The following table covers 9 point defects in crystals that contain copper and gives their change in volume per atom, maximum atomic spin moment and distance to the site's neighbours as calculated with PBE in the unnamed code.

```
crystal    crystal structure                      defect  change in volume (%)  max. spin moment of an atom (μB)  mean distance to neighbours (Å)
Al2NiCu                   Cm                    16.7% Fe                 -0.59                              1.03                            2.659
AlCu2Ag                 Cmmm  Co-doped, cell of 32 atoms                 -0.44                              0.82                            2.700
Co2Cu3                  R-3m                    7.14% Ni                 -0.12                              1.65                            2.533
Be3CuO4                 Amm2   N-doped, cell of 32 atoms                  0.21                              0.65                            1.680
LaCuO2                  R-3m   N-doped, cell of 32 atoms                  0.27                              0.30                            1.757
Cu2As2O7                  C2                    16.7% Ag                  1.56                              0.61                            2.141
Al7Co4Cu3               P3m1                    11.1% Cd                  2.20                              1.53                            2.838
CdCuF4                I4/mcm  Ag-doped, cell of 24 atoms                  2.58                              0.71                            2.091
MnCu2SnS4              I-42m                      25% Br                 11.28                              3.76                            2.808
```

- Crystals with a larger maximum atomic spin moment mostly have a larger distance to the site's neighbours as well.
- Compare Co2Cu3 with 7.14% Ni and Co-doped AlCu2Ag. The maximum atomic spin moment of Co2Cu3 with 7.14% Ni is larger, 1.65 μB against 0.82 μB, yet its distance to the site's neighbours of 2.533 Å is smaller than the 2.700 Å of Co-doped AlCu2Ag.
- For the 3 crystals that contain oxygen, the distance to the site's neighbours averages 1.859 Å. The rest average 2.605 Å.